A comparison of density, mean nearest-neighbour distance and band gap among crystals of space group P-4m2

This section collects the density, mean nearest-neighbour distance and band gap of 8 crystals of space group P-4m2. Every value was obtained from AM05 calculations carried out in VASP.

<table>
<tr><th>crystal</th><th>density (g/cm³)</th><th>mean nearest-neighbour distance (Å)</th><th>band gap (eV)</th></tr>
<tr><td>AgInTe2</td><td>5.94</td><td>2.7692</td><td>0.0</td></tr>
<tr><td>Ga2SbAs</td><td>5.43</td><td>2.5278</td><td>0.0</td></tr>
<tr><td>YTaO4</td><td>8.20</td><td>2.0932</td><td>2.3</td></tr>
<tr><td>KYCdN2</td><td>4.02</td><td>2.4515</td><td>0.2</td></tr>
<tr><td>NbInO4</td><td>6.72</td><td>2.0173</td><td>2.0</td></tr>
<tr><td>HfSn3O8</td><td>8.10</td><td>2.0344</td><td>1.4</td></tr>
<tr><td>NbAlO4</td><td>5.22</td><td>1.8991</td><td>2.2</td></tr>
<tr><td>NbGaO4</td><td>6.16</td><td>1.9238</td><td>2.3</td></tr>
</table>

- The two ends of the range in mean nearest-neighbour distance are marked by AgInTe2, with 2.7692 Å, and by NbAlO4, with 1.8991 Å.
- The mean nearest-neighbour distance and the band gap broadly move in opposite directions. Where the mean nearest-neighbour distance is larger, the band gap is usually smaller.
- Comparing YTaO4 with NbInO4 shows a departure from the tendency: YTaO4 has the larger mean nearest-neighbour distance (2.0932 Å versus 2.0173 Å) but the larger band gap (2.3 eV versus 2.0 eV).
- The mean nearest-neighbour distance increases monotonically along NbAlO4 1.8991 Å, NbGaO4 1.9238 Å, NbInO4 2.0173 Å, in which one element is replaced by the next heavier member of its group.